In this example we consider 12 crystals that contain yttrium. For each of them the Poisson's ratio and minimum optical phonon frequency were calculated at the PET-OMat-S level using UPET 0.3.1, and the results are collected in the following table.

| crystal | structure | Poisson's ratio | min. optical phonon at Γ (cm⁻¹) |
|---|---|---|---|
| Y3Al5N8 | Cm | 0.33 | 93.8 |
| GdYBi2 | R-3m | 0.28 | 81.9 |
| LaYCo6Sn4 | P6/mmm | 0.25 | -57.8 |
| YMgInAu | F-43m | 0.37 | 58.5 |
| YMgAuSn | F-43m | 0.40 | 59.0 |
| Li2Y2MgSn | P-6m2 | 0.27 | 65.2 |
| Y2MgCdNi | Cmmm | 0.31 | 62.2 |
| CaYFe2O5 | P4/mmm | 0.33 | -134.5 |
| YAl3Ag2 | P6/mmm | 0.31 | 67.5 |
| YGaInP3 | C2/m | 0.31 | -163.2 |
| YSc2InN4 | P2/m | 0.24 | 111.0 |
| YGaN2 | R3m | 0.37 | 104.6 |

The minimum optical phonon frequency does not follow the Poisson's ratio in any clear way here. It is customary to report imaginary phonon frequencies as negative values, and the table follows that practice. A negative frequency therefore shows that the structure is not stable in this form. Whether all of these crystals can be made is a question that calculations of this kind do not answer. Some of them exist only on paper.